For 12 crystals that contain potassium, this entry gives density, formation energy, elastic constant C11 and band gap as obtained from LDA calculations in GPAW 26.7.0.

<table>
<tr><th>crystal</th><th>density (g/cm³)</th><th>formation energy (eV/atom)</th><th>C11 (GPa)</th><th>band gap (eV)</th></tr>
<tr><td>KSnBi (P6_3mc)</td><td>5.69</td><td>-0.295</td><td>47.3</td><td>0.00</td></tr>
<tr><td>KSnP (P6_3mc)</td><td>3.79</td><td>-0.406</td><td>74.2</td><td>0.82</td></tr>
<tr><td>KScTi2O6 (Fm-3m)</td><td>4.18</td><td>-3.024</td><td>405.2</td><td>1.19</td></tr>
<tr><td>KNbO2 (P6_3/mmc)</td><td>5.70</td><td>-2.532</td><td>348.8</td><td>1.24</td></tr>
<tr><td>KAuCl4 (I4/mcm)</td><td>4.05</td><td>-1.059</td><td>28.7</td><td>1.32</td></tr>
<tr><td>CsKO (half-Heusler)</td><td>4.37</td><td>-1.214</td><td>73.2</td><td>1.80</td></tr>
<tr><td>K2Se (antifluorite)</td><td>2.54</td><td>-1.139</td><td>34.2</td><td>2.10</td></tr>
<tr><td>K2TeCl6 (Fm-3m)</td><td>3.00</td><td>-1.456</td><td>34.1</td><td>2.12</td></tr>
<tr><td>CsKHI (P4mm)</td><td>3.21</td><td>-0.984</td><td>20.0</td><td>2.74</td></tr>
<tr><td>KScO2 (R-3m)</td><td>3.74</td><td>-3.136</td><td>251.8</td><td>3.56</td></tr>
<tr><td>KLaO2 (R-3m)</td><td>4.97</td><td>-2.916</td><td>177.9</td><td>3.60</td></tr>
<tr><td>KYO2 (R-3m)</td><td>4.41</td><td>-3.122</td><td>220.6</td><td>3.91</td></tr>
</table>

The elastic constant C11 and the formation energy mostly move in opposite directions in this table. Against the trend, KSnP combines a higher elastic constant C11 than K2TeCl6 (74.2 GPa versus 34.1 GPa) with a higher formation energy (-0.406 eV/atom versus -1.456 eV/atom). In the comparison of KSnBi with KAuCl4, too, the tendency does not hold. With 47.3 GPa, KSnBi has the higher elastic constant C11 of the two (KAuCl4: 28.7 GPa), yet its formation energy of -0.295 eV/atom is higher than the -1.059 eV/atom found for KAuCl4.